Using VASP 6.6.1 and r2SCAN, the substitution energy, gap between filled and empty levels, change in volume per atom and maximum atomic spin moment were calculated for 6 nickel-doped crystals that contain oxygen, as listed in the table below.

| crystal | crystal structure | defect | substitution energy (eV) | gap between filled and empty levels (eV) | change in volume (%) | max. spin moment of an atom (μB) |
|---|---|---|---|---|---|---|
| Li3AlGa2O6 | C2/m | Ni-doped, cell of 48 atoms | 4.626 | 0.31 | 1.583 | 0.94 |
| Cu2O | Pn-3m | Ni-doped, cell of 24 atoms | 0.384 | 0.47 | -0.644 | 0.66 |
| Li2TaNbO6 | R3 | Ni-doped, cell of 40 atoms | 3.905 | 0.00 | 0.501 | 1.46 |
| MgZnO2 | P3m1 | Ni-doped, cell of 36 atoms | 2.166 | 0.00 | -0.178 | 1.62 |
| BiFeO3 | R3c | Ni-doped, cell of 30 atoms | 1.999 | 0.00 | -1.086 | 3.95 |
| NaFeO2 | P4_12_12 | Ni-doped, cell of 32 atoms | 2.108 | 1.51 | -0.625 | 3.81 |

The change in volume per atom mostly rises along with the substitution energy. It does not hold for Ni-doped BiFeO3 and Ni-doped Cu2O. Here the crystal with the higher substitution energy, Ni-doped BiFeO3 (1.999 eV against 0.384 eV), is also the one whose change in volume per atom is smaller (-1.086 % against -0.644 %). Looking at the change in volume per atom, Ni-doped BiFeO3 is at the low end of the table with -1.086 % and Ni-doped Li3AlGa2O6 at the high end with 1.583 %.

All defects here are neutral. Their energies refer to atoms exchanged with the pure elements.